A survey of point defects in crystals that contain manganese: computed maximum atomic spin moment and density of states near the Fermi level

For 20 point defects in crystals that contain manganese, the maximum atomic spin moment and density of states near the Fermi level listed in the table are results of calculations carried out with SIESTA at the PBE level. Before these calculations, all structures were relaxed using PBEsol.

\begin{tabular}{lrrrr}
\hline
crystal & crystal structure & defect & max. spin moment of an atom (μB) & DOS within 0.4 eV of the Fermi level (states/eV per atom) \\
\hline
MnInO3 & P6\_3/mmc & O vacancy (4-fold site), cell of 29 atoms & 3.977 & 0.2 \\
MnO2 & rutile & V-doped, cell of 24 atoms & 2.543 & 0.2 \\
Ba2MnFeO6 & P4/mmm & 16.7\% F & 3.277 & 0.2 \\
LiMnAs & P4/nmm & C interstitial, cell of 25 atoms & 3.723 & 0.2 \\
MnB2 & P6/mmm & H interstitial, cell of 25 atoms & 2.325 & 0.3 \\
Ba2Mn3As2O2 & I-4m2 & Ge-doped, cell of 36 atoms & 3.939 & 0.3 \\
VMnO4 & Cmmm & 12.5\% Ti & 2.687 & 0.4 \\
MnS2 & Fd-3m & 12.5\% Cr & 2.914 & 0.4 \\
Mn2Pt2SnSb & R3m & 12.5\% Cr & 3.916 & 0.4 \\
MnGa & P4/mmm & 25\% Mo, +1.5\% biaxial strain in the (001) plane & 2.870 & 0.5 \\
MnS & rock salt & 6.25\% Cr & 4.171 & 0.5 \\
Mn2AlB2 & Cmmm & Mo-doped, cell of 25 atoms & 0.591 & 0.6 \\
MnO & rock salt & O interstitial, cell of 33 atoms & 4.324 & 0.6 \\
Mn2ZnTe3 & P-3m1 & Mn-on-Te antisite (next to 3 Mn and 3 Zn), cell of 24 atoms & 3.977 & 0.6 \\
Mn2MoSi & Heusler & Mn-on-Si antisite, cell of 32 atoms & 1.732 & 0.6 \\
Ca2MnFeSi2 & P-4m2 & Ni-doped, cell of 24 atoms & 2.225 & 0.7 \\
MnFe2Ni9 & P4/mmm & 11.1\% Au & 3.496 & 0.7 \\
MnSi & P2\_13 & 6.25\% Zn & 1.475 & 0.7 \\
MnFe2Ni5 & Cmmm & 25\% Al & 2.931 & 0.9 \\
MnCoNi6 & P4/mmm & Ni vacancy (next to 4 Co and 8 Ni), cell of 31 atoms & 3.369 & 1.1 \\
\hline
\end{tabular}

At one end of the range of maximum atomic spin moments stands the O interstitial in MnO with 4.324 μB, at the other Mo-doped Mn2AlB2 with 0.591 μB. Within this table, the density of states near the Fermi level and the maximum atomic spin moment show no clear relation to each other. Averaged over the 3 crystals that contain silicon, the maximum atomic spin moment is 1.811 μB, while the other crystals average 3.237 μB.